# Point defects in crystals that contain zinc: calculated change in volume per atom and distance to the site's neighbours

For 10 point defects in crystals that contain zinc I calculated the change in volume per atom and distance to the site's neighbours with PBE, using VASP 6.6.1. The results are in the table.

| crystal | crystal structure | defect | change in volume (%) | mean distance to neighbours (Å) |
|---|---|---|---|---|
| ZnAu | CsCl type | In-doped, cell of 32 atoms | 1.775 | 2.87 |
| ZnCdTe2 | P3m1 | 11.1% Li, −0.5% biaxial strain in the (0001) plane | -0.380 | 2.71 |
| ZnCd5Se5S | Cm | 20% Au | -2.106 | 2.60 |
| Zn4Te3S | P-43m | 12.5% Cu | -1.950 | 2.53 |
| Zn3CdSe2S2 | P3m1 | 25% P | -1.867 | 2.45 |
| ZnBeO2 | P3m1 | 16.7% In | 3.299 | 2.20 |
| Zn3Cd2O5 | Cm | N-doped, cell of 30 atoms | 0.052 | 2.10 |
| MgZnO2 | R3m | 14.3% Li, +0.8% biaxial strain in the (0001) plane | -0.271 | 2.03 |
| Na2ZnSe2 | Ibam | 12.5% N | -4.301 | 1.99 |
| MgZn3O4 | Pm | 12.5% N | -0.301 | 1.98 |

Of all the crystals in the table, In-doped ZnAu came out with the largest distance to the site's neighbours, 2.87 Å, while MgZn3O4 with 12.5% N came out with the smallest distance to the site's neighbours, 1.98 Å. There was no clear trend between the distance to the site's neighbours and the change in volume per atom in this set. I split the table into the 4 crystals that contain oxygen and the remainder. The mean distance to the site's neighbours was 2.08 Å for the first group and 2.52 Å for the second. Similar distance to the site's neighbours did not mean similar change in volume per atom here: Na2ZnSe2 with 12.5% N and MgZn3O4 with 12.5% N had 1.99 Å and 1.98 Å, but -4.301 % and -0.301 %.